Results for sheets that contain sulfur: ionisation energy, band gap and electron affinity

This table contains 8 sheets that contain sulfur together with their ionisation energy, band gap and electron affinity. None of the values were taken from elsewhere, since I calculated all of them with MS2 in GPAW. For the geometry of each crystal I used structures relaxed earlier with PBE+D3(BJ).

```
crystal	form	ionisation energy (eV)	band gap (eV)	electron affinity (eV)
HfSeS	4 layers	6.0	0.624	5.343
MoS2	turned 180°, S over S	5.9	1.557	4.319
PtS2	parallel, S over S	6.2	1.626	4.619
GaS	4 layers	5.9	1.930	3.952
HfS2	single layer	6.6	1.462	5.164
WS2	2 layers	5.4	1.462	3.946
GaSBr	single layer	6.6	1.792	4.835
GaInSeS	4 layers	5.8	1.179	4.623
```

As far as I can see, the ionisation energy tends to be higher where the electron affinity is larger, with some exceptions. For HfSeS and GaSBr, the relation is reversed. The electron affinity of HfSeS is larger (5.343 eV against 4.835 eV), but its ionisation energy is lower (6.0 eV against 6.6 eV).